**Calculated surface energy and mean nearest-neighbour distance of films with (10-11) faces that contain oxygen**

The table below gives the surface energy and mean nearest-neighbour distance of 11 films with (10-11) faces that contain oxygen, as calculated with MACE-MPA-0 in MACE.

| crystal | crystal structure | film | surface energy (J/m²) | mean nearest-neighbour distance (Å) |
|---|---|---|---|---|
| TiO2(10-11) | P3_121 | 7.8 Å | 0.3 | 1.82 |
| LiNbO3(10-11) | R-3 | 13.0 Å | 0.7 | 1.92 |
| GeO2(10-11) | P3_121 | 3.4 Å | 1.1 | 1.88 |
| AlGaO3(10-11) | R-3 | 4.1 Å | 1.2 | 1.85 |
| Ti2O3(10-11) | R-3c | 8.3 Å | 1.2 | 1.92 |
| Sc2O3(10-11) | R-3c | 4.4 Å | 1.3 | 2.00 |
| ZnSnO3(10-11) | R-3 | 8.9 Å | 1.5 | 2.01 |
| MgGeO3(10-11) | R-3 | 8.2 Å | 1.5 | 1.85 |
| Ti2O(10-11) | CdI2 type | 11.4 Å | 1.6 | 2.10 |
| Lu2O3(10-11) | P-3m1 | 10.9 Å | 1.7 | 2.10 |
| Ti3O2(10-11) | R-3c | 6.3 Å | 1.7 | 2.00 |

Where the surface energy is higher, the mean nearest-neighbour distance is mostly larger too. This does not hold for MgGeO3(10-11) and LiNbO3(10-11). The surface energy of MgGeO3(10-11) is higher (1.5 J/m² against 0.7 J/m²), but its mean nearest-neighbour distance is smaller, at 1.85 Å against 1.92 Å.